The density and minimum direct gap of crystals that contain indium

For each of 8 crystals that contain indium, the table gives the density and minimum direct gap, computed with optPBE-vdW using the VASP 6.6.1 code.

| crystal | structure | density (g/cm³) | minimum direct gap (eV) |
|---|---|---|---|
| Al5InAs6 | C222 | 3.927 | 1.274 |
| InGaZnO4 | R3m | 6.090 | 1.121 |
| ZnInPTe | R3m | 4.970 | 0.245 |
| Al5InSb6 | C222 | 4.313 | 0.848 |
| KInO2 | R-3m | 4.390 | 0.756 |
| Al5InP6 | C222 | 2.764 | 1.821 |
| LaInAu2O4 | C2/m | 8.332 | 1.309 |
| InAgO2 | R-3m | 6.851 | 0.932 |

For density, LaInAu2O4 sits at the upper end of the table with 8.332 g/cm³ and Al5InP6 at the lower end with 2.764 g/cm³. As far as this table goes, the minimum direct gap and the density seem to be unrelated.